For 7 point defects in crystals that contain phosphorus we ran r2SCAN+D3(BJ) calculations in the unnamed code. The table shows the resulting gap between filled and empty levels, maximum atomic spin moment, distance to the site's neighbours and change in volume per atom.

```
crystal    crystal structure                      defect  gap between filled and empty levels (eV)  max. spin moment of an atom (μB)  mean distance to neighbours (Å)  change in volume (%)
GaP                 wurtzite  Se-doped, cell of 48 atoms                                       0.0                              0.20                           2.5713                  1.21
TiPBr                   P3m1  Ge-doped, cell of 27 atoms                                       0.0                              0.17                           2.5686                 -0.21
Al2PBrCl2               P2/m  Zr-doped, cell of 24 atoms                                       0.6                              0.43                           2.5627                  2.14
Cu3PSe4                I-42m  Mo-doped, cell of 40 atoms                                       0.2                              0.86                           2.3883                  0.82
Zn2PN3                Cmc2_1  Se-doped, cell of 36 atoms                                       0.6                              0.12                           2.3108                  4.67
Mg2PN3                Cmc2_1  In-doped, cell of 48 atoms                                       0.4                              0.17                           2.3060                  1.91
AsPO4                   Pnma  Si-doped, cell of 48 atoms                                       0.8                              0.60                           1.6248                  1.22
```

Crystals with a larger gap between filled and empty levels tend to have a smaller distance to the site's neighbours, though not in every case. An example that breaks the pattern: Zr-doped Al2PBrCl2 (gap between filled and empty levels 0.6 eV, distance to the site's neighbours 2.5627 Å) and In-doped Mg2PN3 (gap between filled and empty levels 0.4 eV, distance to the site's neighbours 2.3060 Å). Although the gap between filled and empty levels of Zr-doped Al2PBrCl2 is larger, its distance to the site's neighbours is larger.